Computed formation energy and volume per atom of selected crystals of two elements

The table lists the formation energy and volume per atom of 15 crystals of two elements, calculated with PBEsol in GPAW. Mean atomic masses were determined from the formulae and are not outputs of the calculations.

```
crystal    structure  formation energy (eV/atom)  volume per atom (Å³)  mean atomic mass (u)
LiNi       CsCl type                        0.24                10.864                  32.8
BeCu2    cubic Laves                        0.34                11.834                  45.4
SrO        rock salt                       -2.79                16.906                  51.8
TiCo       CsCl type                       -0.41                12.758                  53.4
CaNi5         P6/mmm                       -0.08                13.197                  55.6
Ge13C3            Cm                        0.41                18.338                  61.3
NiCu3         I4/mmm                        0.02                11.099                  62.3
TiSe       CsCl type                       -0.96                15.727                  63.4
CoAs            Pnma                       -0.35                12.940                  66.9
SnS        NiAs type                       -0.39                23.611                  75.4
Ge15Pb          P3m1                        0.06                23.923                  81.0
HfMn       CsCl type                       -0.14                15.393                 116.7
LaSn3     Cu3Au type                       -0.65                26.505                 123.8
PdBi2           Pnnm                       -0.22                26.053                 174.8
Tl3Ru       P4_2/mnm                        0.16                23.546                 178.6
```

On the whole, the mean atomic mass is higher where the volume per atom is larger, although the tendency is not strict. One departure from this is found for SrO compared with NiCu3. The volume per atom is larger for SrO (16.906 Å³ against 11.099 Å³), but the mean atomic mass is lower (51.8 u against 62.3 u). A further exception is found for Ge13C3 and CoAs: Ge13C3 has the larger volume per atom (18.338 Å³ against 12.940 Å³), yet its mean atomic mass is lower (61.3 u against 66.9 u). The largest volume per atom in the table is found for LaSn3 (26.505 Å³), the smallest for LiNi (10.864 Å³).